The effective hole mass and minimum direct gap of 8 single layers are given in the table below. None of these values is measured: each was calculated with GLLB-SC in GPAW 26.7.0. The crystal structures had already been relaxed with r2SCAN before these calculations were done.

```
crystal	hole mass (mₑ)	minimum direct gap (eV)
GeO	2.47	4.8
Al4TeSe2S	0.27	2.8
Ga4TeSe2S	0.23	2.4
In4TeSe2S	0.28	2.3
ScGeBiTe4	0.48	1.6
GaSnSbS4	0.43	1.2
ZrBr2	1.12	1.2
GeSnBi4Te8	0.47	0.7
```

For these crystals, the effective hole mass and the minimum direct gap seem to vary independently of each other. The effective hole mass ranges from 0.23 mₑ for Ga4TeSe2S up to 2.47 mₑ for GeO. Taking the 5 crystals that contain tellurium on their own gives a mean effective hole mass of 0.35 mₑ, while the rest of the table averages 1.34 mₑ.